# Work function and mean nearest-neighbour distance across a set of films with (10-10) faces

In the following table, 13 films with (10-10) faces are compared by their work function and mean nearest-neighbour distance. These values come from calculations with PBEsol in VASP.

<table>
<tr><th>crystal</th><th>crystal structure</th><th>film</th><th>work function (eV)</th><th>mean nearest-neighbour distance (Å)</th></tr>
<tr><td>Cu5Pt(10-10)</td><td>P-3m1</td><td>6.8 Å</td><td>4.8</td><td>2.4664</td></tr>
<tr><td>Ag(10-10)</td><td>hcp</td><td>14.9 Å</td><td>4.5</td><td>2.8304</td></tr>
<tr><td>GaInN2(10-10)</td><td>R-3m</td><td>5.4 Å</td><td>4.5</td><td>1.9512</td></tr>
<tr><td>TaMoN2(10-10)</td><td>–</td><td>8 Å, N at the surface</td><td>4.4</td><td>2.1280</td></tr>
<tr><td>InAg9Sb2(10-10)</td><td>–</td><td>8 Å, Sb at the surface</td><td>4.6</td><td>2.8117</td></tr>
<tr><td>Pb5Sb(10-10)</td><td>R32</td><td>3.4 Å</td><td>4.0</td><td>3.2031</td></tr>
<tr><td>Hf(10-10)</td><td>hcp</td><td>8.2 Å</td><td>3.9</td><td>3.0240</td></tr>
<tr><td>Ta2C(10-10)</td><td>CdI2 type</td><td>5.4 Å</td><td>3.8</td><td>2.1119</td></tr>
<tr><td>CoRh(10-10)</td><td>NiAs type</td><td>4.5 Å</td><td>5.1</td><td>2.4543</td></tr>
<tr><td>InAg5(10-10)</td><td>–</td><td>7 Å, In at the surface</td><td>4.4</td><td>2.8379</td></tr>
<tr><td>CuAuSn2(10-10)</td><td>–</td><td>7 Å, Sn at the surface</td><td>4.3</td><td>2.6390</td></tr>
<tr><td>LaInPd2(10-10)</td><td>P6_3/mmc</td><td>8.0 Å</td><td>3.4</td><td>2.7501</td></tr>
<tr><td>Al2Cu(10-10)</td><td>P-3m1</td><td>9.8 Å</td><td>4.0</td><td>2.4714</td></tr>
</table>

- In this table, there is no clear relation between the mean nearest-neighbour distance and the work function.
- CoRh(10-10) and Al2Cu(10-10) have nearly the same mean nearest-neighbour distance (2.4543 Å and 2.4714 Å), but their work function is clearly different, 5.1 eV for CoRh(10-10) and 4.0 eV for Al2Cu(10-10).
- CoRh(10-10) has the largest work function in the table (5.1 eV), while the smallest work function belongs to LaInPd2(10-10) (3.4 eV).